The table lists the band gap and effective electron mass of 6 crystals that contain zinc, calculated with PBE+D3(BJ)+U in VASP. Structural relaxation was carried out earlier with a separate method, PBEsol. The column for mean atomic mass is derived from the formula, not from the calculations.

```
crystal      structure  mean atomic mass (u)  band gap (eV)  electron mass (mₑ)
ZnHgSiS4           I-4                    60          1.795                0.26
ZnHgSiSe2S2        P-4                    74          1.225                0.19
Zn6TeSe3S2        P3m1                    68          0.556                0.14
ZnHgSiSe2S2         C2                    74          1.127                0.19
Mg7ZnTe2Se6       Amm2                    60          1.787                0.19
ZnHgSiSe4          I-4                    87          1.157                0.14
```

Crystals with a larger effective electron mass tend to have a larger band gap as well. A departure from this pattern appears for ZnHgSiSe2S2 (C2) and ZnHgSiSe4. The effective electron mass is larger for ZnHgSiSe2S2 (C2) (0.19 mₑ) than for ZnHgSiSe4 (0.14 mₑ), yet the band gap is smaller for ZnHgSiSe2S2 (C2) (1.127 eV) than for ZnHgSiSe4 (1.157 eV).